### Calculated Young's modulus, density and Drude plasma energy of crystals with the Heusler structure

The following table reports the Young's modulus, density and Drude plasma energy of 7 crystals with the Heusler structure. All values were computed at the PBEsol level with Quantum ESPRESSO.

| crystal | Young's modulus (GPa) | density (g/cm³) | Drude plasma energy (eV) |
|---|---|---|---|
| LiGa2Rh | 114.37 | 7.742 | 7.4 |
| LiGa2Pt | 100.92 | 10.077 | 7.2 |
| AlGaRu2 | 286.48 | 9.360 | 7.1 |
| LiAl2Pd | 155.39 | 5.031 | 7.1 |
| LiGa2Ru | 128.12 | 7.684 | 6.7 |
| BeAlCo2 | 301.79 | 6.422 | 5.6 |
| NbAlRu2 | 323.93 | 9.320 | 1.6 |

Of all entries, NbAlRu2 shows the highest Young's modulus, 323.93 GPa, and LiGa2Pt the lowest, 100.92 GPa. As a rule, though not without exceptions, crystals whose Young's modulus is higher have a lower Drude plasma energy.

One departure from the trend involves AlGaRu2 and LiGa2Ru: AlGaRu2 has the higher Young's modulus of the two (286.48 GPa versus 128.12 GPa) but the higher Drude plasma energy (7.1 eV versus 6.7 eV). The mean Young's modulus is 124.70 GPa for the 4 crystals that contain lithium and 304.07 GPa for the rest of the set.